**Crystals that contain silver compared by elastic constant C44, Debye temperature and density**

Take 9 crystals that contain silver. Their elastic constant C44, Debye temperature and density, as listed below, were obtained from PET-OMat-S calculations in UPET.

| crystal | C44 (GPa) | elastic Debye temperature (K) | density (g/cm³) |
|---|---|---|---|
| AgW4 (I4/mmm) | 97.89 | 276 | 16.932 |
| Th2Ag (I4/mcm) | 23.69 | 139 | 11.198 |
| MgHfTlAg (F-43m) | 34.28 | 175 | 10.212 |
| CoCu2Ag (R-3m) | 35.75 | 309 | 9.220 |
| LiAg2 (CdI2 type) | 16.14 | 209 | 7.299 |
| SrAg2BiP (I4mm) | 16.99 | 173 | 7.287 |
| InAgSe2 (R-3m) | 9.72 | 185 | 6.861 |
| YAg (CsCl type) | 30.70 | 234 | 6.750 |
| BaGa4Ag3 (P4/mmm) | 11.99 | 173 | 6.722 |

AgW4 has the highest density here, 16.932 g/cm³. BaGa4Ag3 has the lowest, 6.722 g/cm³. The elastic constant C44 and the density tend to move together. A higher elastic constant C44 usually comes with a higher density. There can be exceptions. Compare YAg with LiAg2. The elastic constant C44 is 30.70 GPa for YAg and 16.14 GPa for LiAg2. The density is 6.750 g/cm³ for YAg and 7.299 g/cm³ for LiAg2. So here the trend breaks, since the density of YAg is lower. Likewise for CoCu2Ag compared with Th2Ag. The higher elastic constant C44 belongs to CoCu2Ag, with 35.75 GPa against 23.69 GPa. Its density should then follow the tendency. Instead it is lower, with 9.220 g/cm³ against 11.198 g/cm³ for Th2Ag.